The mean nearest-neighbour distance and minimum optical phonon frequency shown below for 11 crystals with the antifluorite structure were calculated with PET-OMat-S, with every run done in UPET.

```
crystal  mean nearest-neighbour distance (Å)  min. optical phonon at Γ (cm⁻¹)
In2Bi                                   3.25                             81.5
In2Pb                                   3.22                             63.2
In2Sn                                   3.15                             81.2
In2Ge                                   2.98                             87.7
In2Si                                   2.94                             99.9
In2Ag                                   2.91                             99.6
Zn2Ge                                   2.62                            110.2
Al2Au                                   2.62                            203.3
Ti2Co                                   2.51                            233.2
Cu2Ru                                   2.48                            164.7
Li2O                                    2.00                            440.6
```

Sorting the table by mean nearest-neighbour distance shows the minimum optical phonon frequency mostly decreasing as the mean nearest-neighbour distance increases. The rule does not hold for every pair. Although In2Bi has the larger mean nearest-neighbour distance (3.25 Å, compared with 3.22 Å for In2Pb), its minimum optical phonon frequency of 81.5 cm⁻¹ is higher than the 63.2 cm⁻¹ of In2Pb. Down the group, the mean nearest-neighbour distance rises at each step: In2Si 2.94 Å, In2Ge 2.98 Å, In2Sn 3.15 Å, In2Pb 3.22 Å. The largest mean nearest-neighbour distance in the table, 3.25 Å, is found for In2Bi. At the other end, Li2O has the smallest mean nearest-neighbour distance, 2.00 Å.